### Crystals of space group Cm compared by minimum direct gaps

For a first look at crystals of space group Cm, the table shows the minimum direct gaps of 13 of them, as calculated with PBEsol0 in the unnamed code. Before these calculations, the crystal structures had been relaxed with a different method, PBE. One column is different from the rest: the mean atomic mass follows from the formula and is not a calculated result.

| crystal | minimum direct gap (eV) | mean atomic mass (u) |
|---|---|---|
| Sc2SiGeO7 | 7.2 | 27.51 |
| Y2SiGeO7 | 6.8 | 35.50 |
| La2SiGeO7 | 6.6 | 44.59 |
| ZrHfGe2O8 | 6.1 | 45.25 |
| Al2SiGeO7 | 6.0 | 24.24 |
| Na4SiGeO6 | 5.9 | 24.06 |
| Y2TaPO8 | 5.6 | 43.14 |
| La2TaPO8 | 5.5 | 51.48 |
| HfTiGe2O8 | 5.2 | 41.63 |
| TaBi2PO8 | 5.0 | 63.16 |
| Ga2SiGeO7 | 5.0 | 32.01 |
| In2SiGeO7 | 4.6 | 40.21 |
| Sc3AlGa2N6 | 4.2 | 32.11 |

For this set of crystals, there is no clear link between the minimum direct gap and the mean atomic mass. For ZrHfGe2O8, the minimum direct gap is 6.1 eV and the mean atomic mass is 45.25 u. For Al2SiGeO7, the minimum direct gap is close at 6.0 eV, but the mean atomic mass is clearly different at 24.24 u.